This table holds effective hole mass and in-plane Young's modulus of 17 single layers. Each value is a PBEsol result from VASP 6.6.1.

| crystal | hole mass (mₑ) | in-plane Young's modulus (N/m) |
|---|---|---|
| SnBi2Te4 | 0.19 | 68.7 |
| Hf3SeS5 | 0.23 | 79.3 |
| As | 0.07 | 35.5 |
| Al2SeS | 2.46 | 76.2 |
| BiSbTeSe2 | 0.59 | 57.6 |
| W2SeS3 | 0.43 | 142.2 |
| BN | 0.63 | 276.5 |
| GeO | 6.61 | 28.9 |
| PbTe | 0.43 | 47.7 |
| CdI2 | 1.42 | 24.4 |
| W2MoSe6 | 0.51 | 121.0 |
| Ga3P2N | 0.65 | 75.8 |
| KBiCl4 | 4.58 | 14.2 |
| SnTe | 0.05 | 51.2 |
| PbBrF | 0.91 | 49.2 |
| BiSbS3 | 0.71 | 72.0 |
| SnSe2 | 0.34 | 60.6 |

Of all entries, BN shows the highest in-plane Young's modulus (276.5 N/m) and KBiCl4 the lowest (14.2 N/m). In this table, effective hole mass and in-plane Young's modulus show no clear relation.